A survey of electron affinity, band gap and ionisation energy in films with (11-20) faces

For 12 films with (11-20) faces, the electron affinity, band gap and ionisation energy were calculated with PBEsol, using VASP. The results are collected in the table that follows.

```
crystal           crystal structure                   film  electron affinity (eV)  band gap (eV)  ionisation energy (eV)
KScO2(11-20)                   R-3m                  8.0 Å                    1.14          2.545                   3.687
YAlO3(11-20)                   P3m1                  6.6 Å                    1.56          3.640                   5.202
YScIn2N4(11-20)                   –  7 Å, Y at the surface                    3.02          1.182                   4.206
SiSn(11-20)                wurtzite        8.4 Å, H-capped                    3.29          1.468                   4.753
Mg2ZnO3(11-20)                P-3m1                  9.0 Å                    3.37          1.437                   4.804
TiSiC2(11-20)                   R3m                  7.9 Å                    3.63          0.671                   4.303
AlAgO2(11-20)                  R-3m                  5.8 Å                    3.77          1.518                   5.284
AlGa4P2N3(11-20)                R3m                  6.8 Å                    4.04          1.276                   5.313
AlGaAsN(11-20)                 P3m1                  8.8 Å                    4.15          0.463                   4.611
ZnSiN2(11-20)                   R3m                  7.7 Å                    4.37          1.201                   5.568
Ga2Te3(11-20)                  R-3m                  8.1 Å                    4.50          0.741                   5.244
MgPbO3(11-20)                   R3c                  5.4 Å                    5.94          0.863                   6.801
```

Of all the entries, YAlO3(11-20) shows the largest band gap and AlGaAsN(11-20) the smallest: 3.640 eV against 0.463 eV. Where the electron affinity is larger, the band gap is generally smaller. The trend fails for AlAgO2(11-20) against YScIn2N4(11-20): AlAgO2(11-20) leads in electron affinity (3.77 eV against 3.02 eV), but its band gap is larger (1.518 eV against 1.182 eV). A mean band gap of 2.001 eV is found for the 5 entries that contain oxygen, compared with 1.000 eV for the rest.